Table contents: elastic constant C44 and mean nearest-neighbour distance of 7 crystals that contain magnesium, from PET-MAD-S 1.6 calculations performed with UPET.

```
crystal      structure  C44 (GPa)  mean nearest-neighbour distance (Å)
MgMoO4          I4_1/a       16.3                                1.846
SrMgF4            R-3m       57.3                                2.183
MgZr4GeC2        P-6m2       43.4                                2.502
Mg2Cd2HgSe5       P3m1       14.6                                2.618
Mg4GaBi           R-3m       24.9                                2.766
MgSnSe2          P-6m2       18.9                                2.789
Li3Mg5           Im-3m       34.3                                3.003
```

Mean nearest-neighbour distance and elastic constant C44 show no systematic correlation here. The elastic constant C44 of SrMgF4, 57.3 GPa, is the maximum of the set. The minimum, 14.6 GPa, belongs to Mg2Cd2HgSe5.